# Calculated formation energy and net spin moment per atom for crystals of space group P3m1 that contain silver

For 15 crystals of space group P3m1 that contain silver, the formation energy and net spin moment per atom were calculated with PBEsol, using GPAW 26.7.0, and the results are collected in the following table.

| crystal | formation energy (eV/atom) | net moment per atom (μB) |
|---|---|---|
| NiAg | 0.2132 | 0.27 |
| InCo3Cu3Ag3Pd2 | 0.1931 | 0.41 |
| CoCuAg | 0.2855 | 0.00 |
| CoCuAgBi | 0.5578 | 0.25 |
| Co7Ag2Sn3 | 0.1498 | 0.69 |
| CoCuAgPd | 0.2837 | 0.50 |
| Ni2AgRh | 0.2065 | 0.47 |
| InCoCuAg | 0.1818 | 0.37 |
| In2Co3Cu3Ag3Pd | 0.1855 | 0.39 |
| Co5CuAg2 | 0.2522 | 1.01 |
| AlCoAg | 0.0592 | 0.33 |
| Co2NiAg | 0.2678 | 0.96 |
| Ni3Cu3Ag2Pd4 | 0.0654 | 0.21 |
| CoAg | 0.2595 | 0.83 |
| Fe2NiAg | 0.2687 | 1.45 |

For this set, the formation energy and the net spin moment per atom appear to be unrelated. Of the crystals listed, CoCuAgBi has the highest formation energy, 0.5578 eV/atom, and AlCoAg the lowest, 0.0592 eV/atom.